### Ionisation energy, minimum direct gap and electron affinity of films with (11-20) faces

The table lists the ionisation energy, minimum direct gap and electron affinity of 16 films with (11-20) faces, calculated with PBEsol in VASP.

```
crystal            crystal structure                     film  ionisation energy (eV)  minimum direct gap (eV)  electron affinity (eV)
Sc2InCu3O6(11-20)                  –  10 Å, In at the surface                     4.6                      1.1                   3.576
Si2GeC(11-20)                 P6_3mc                    6.9 Å                     4.6                      0.5                   4.170
GaInCu2O4(11-20)               P-3m1                    4.7 Å                     4.7                      0.4                   4.345
AlCuO2(11-20)               P6_3/mmc                    7.1 Å                     4.7                      1.5                   3.191
GaIn2AsN2(11-20)                P3m1                    5.4 Å                     4.8                      0.5                   4.598
Al4InSb5(11-20)                  R3m                    8.8 Å                     4.8                      1.1                   4.167
MgZnBeP2(11-20)                    –   8 Å, Be at the surface                     4.9                      1.2                   3.743
In2SbAs(11-20)                   R3m                    4.5 Å                     5.0                      1.5                   3.711
InAgO2(11-20)                   R-3m                    9.9 Å                     5.1                      0.4                   4.678
GaAlAs2(11-20)                   R3m                   10.1 Å                     5.2                      1.1                   4.463
GaIn2As3(11-20)                 P3m1                    4.2 Å                     5.2                      1.7                   3.662
Sc2O3(11-20)                     R3m                    8.5 Å                     5.2                      3.8                   1.499
AlInAsP(11-20)                  P3m1                    8.2 Å                     5.5                      1.8                   3.873
ScInO3(11-20)                    R3m                    3.4 Å                     5.7                      2.1                   3.601
MgZnO2(11-20)                   P3m1                    9.8 Å                     5.8                      2.1                   3.707
Al2O3(11-20)                    R-3c                    9.5 Å                     7.0                      3.3                   3.726
```

The mean ionisation energy is 4.7 eV for the 3 crystals that contain copper and 5.3 eV for all other crystals in the table. Crystals with a higher ionisation energy mostly also have a larger minimum direct gap. This does not hold for InAgO2(11-20) and AlCuO2(11-20): InAgO2(11-20) has the higher ionisation energy of the two, 5.1 eV compared with 4.7 eV, while its minimum direct gap of 0.4 eV is smaller than the 1.5 eV of AlCuO2(11-20).